Calculations with PET-OMAD-S, performed in UPET, provide the transverse speed of sound, mean nearest-neighbour distance and Young's modulus of the 13 crystals of three elements shown below.

```json
[
  {"crystal": "Ti3AlN4", "structure": "Pm-3m", "transverse speed of sound (km/s)": 5.9, "mean nearest-neighbour distance (Å)": 2.093, "Young's modulus (GPa)": 444.83},
  {"crystal": "Hf8C3N3", "structure": "C2/m", "transverse speed of sound (km/s)": 3.0, "mean nearest-neighbour distance (Å)": 2.229, "Young's modulus (GPa)": 304.22},
  {"crystal": "Li7NbO6", "structure": "R3", "transverse speed of sound (km/s)": 4.4, "mean nearest-neighbour distance (Å)": 1.919, "Young's modulus (GPa)": 148.25},
  {"crystal": "TaNbAl6", "structure": "Cmmm", "transverse speed of sound (km/s)": 3.9, "mean nearest-neighbour distance (Å)": 2.702, "Young's modulus (GPa)": 209.12},
  {"crystal": "TiMoN", "structure": "I-4m2", "transverse speed of sound (km/s)": 3.7, "mean nearest-neighbour distance (Å)": 2.025, "Young's modulus (GPa)": 270.21},
  {"crystal": "MgZn3O4", "structure": "Cm", "transverse speed of sound (km/s)": 2.8, "mean nearest-neighbour distance (Å)": 1.969, "Young's modulus (GPa)": 109.43},
  {"crystal": "InBiS3", "structure": "R3c", "transverse speed of sound (km/s)": 1.7, "mean nearest-neighbour distance (Å)": 2.602, "Young's modulus (GPa)": 46.27},
  {"crystal": "NiCuSb2", "structure": "P-3m1", "transverse speed of sound (km/s)": 2.2, "mean nearest-neighbour distance (Å)": 2.567, "Young's modulus (GPa)": 106.23},
  {"crystal": "TaRuW2", "structure": "F-43m", "transverse speed of sound (km/s)": 2.5, "mean nearest-neighbour distance (Å)": 2.726, "Young's modulus (GPa)": 286.34},
  {"crystal": "Mg3ZnO4", "structure": "Pm-3m", "transverse speed of sound (km/s)": 5.1, "mean nearest-neighbour distance (Å)": 2.116, "Young's modulus (GPa)": 279.28},
  {"crystal": "MgNiBi", "structure": "half-Heusler", "transverse speed of sound (km/s)": 2.2, "mean nearest-neighbour distance (Å)": 2.676, "Young's modulus (GPa)": 102.68},
  {"crystal": "KLiO", "structure": "I4/mmm", "transverse speed of sound (km/s)": 2.2, "mean nearest-neighbour distance (Å)": 2.088, "Young's modulus (GPa)": 23.31},
  {"crystal": "NaPt4Sb2", "structure": "R-3m", "transverse speed of sound (km/s)": 1.1, "mean nearest-neighbour distance (Å)": 2.695, "Young's modulus (GPa)": 44.35}
]
```

Crystals with a higher Young's modulus generally have a higher transverse speed of sound as well. The tendency does not hold for TaRuW2 and Li7NbO6: TaRuW2 has the higher Young's modulus of the two, 286.34 GPa against 148.25 GPa, but its transverse speed of sound, 2.5 km/s, is lower than that of Li7NbO6, 4.4 km/s. Among these crystals, Ti3AlN4 shows the highest transverse speed of sound (5.9 km/s), while NaPt4Sb2 shows the lowest (1.1 km/s).